Calculated mean nearest-neighbour distance and density of crystals that contain indium

Calculated mean nearest-neighbour distance and density for 9 crystals that contain indium are given in the table. The calculations used PBEsol as implemented in VASP. For clarity, the mean atomic mass is derived from the formula and is not a calculated result.

```
crystal       structure  mean nearest-neighbour distance (Å)  density (g/cm³)  mean atomic mass (u)
RbIn6Au4          P-6m2                               2.9065             10.2                 142.0
InCuPd2            P3m1                               2.6647             10.3                  97.8
In5As4P              Cm                               2.6027              5.4                  90.5
In3Ni2Cu3Pd4       P3m1                               2.5729             10.4                  89.8
Ga2In2As3N         Fmm2                               2.2281              5.8                  76.0
Al2In2AsP3         Pmm2                               2.4312              4.0                  56.4
AlGa2InPN3           Pm                               2.0343              5.2                  44.3
InAlN2               Pm                               2.1192              6.7                  42.5
YSc3Al3In2N9       P31m                               2.1524              5.6                  36.7
```

At the upper end of the mean nearest-neighbour distance values is RbIn6Au4 with 2.9065 Å. At the lower end is AlGa2InPN3 with 2.0343 Å. On the whole, the mean nearest-neighbour distance follows the mean atomic mass: where the mean atomic mass is higher, the mean nearest-neighbour distance is usually larger too. This does not hold for AlGa2InPN3 and YSc3Al3In2N9. Although the mean atomic mass of AlGa2InPN3 is higher (44.3 u compared with 36.7 u), its mean nearest-neighbour distance is smaller (2.0343 Å compared with 2.1524 Å).